## Crystals of space group R3 that contain oxygen: density and band gap

Here we compare 13 crystals of space group R3 that contain oxygen. For each one the table gives the density and band gap. The values come from PBEsol calculations in VASP. PBEsol tends to give band gaps that are smaller than measured ones.

```
crystal        density (g/cm³)  band gap (eV)
LaScAlGaO6               5.792            4.6
La5AlO9                  6.193            3.9
ScAl2Ga5O12              5.488            3.5
Li2NbPO6                 4.094            3.3
YAlGa2O6                 5.587            3.2
Y2Al3GaIn2O12            5.642            3.2
ZnGeBi2O6                8.877            3.0
LiInSn2O6                6.309            1.9
In3SbO6                  7.007            1.3
MnNiBi2O6                9.090            0.5
GaCuSn2O6                6.815            0.0
TiAlBi2O6                8.428            0.0
LaFe2BiO6                8.156            0.0
```

The density ranges from 4.094 g/cm³ for Li2NbPO6 to 9.090 g/cm³ for MnNiBi2O6. The density and the band gap tend to move in opposite directions. A higher density usually goes with a smaller band gap. An exception is ZnGeBi2O6 against GaCuSn2O6: ZnGeBi2O6 has the higher density of the two (8.877 g/cm³ against 6.815 g/cm³), yet its band gap of 3.0 eV is larger than that of GaCuSn2O6 (0.0 eV). A similar density does not mean a similar band gap. La5AlO9 has 6.193 g/cm³ and LiInSn2O6 has 6.309 g/cm³, but the band gap is 3.9 eV for La5AlO9 and 1.9 eV for LiInSn2O6.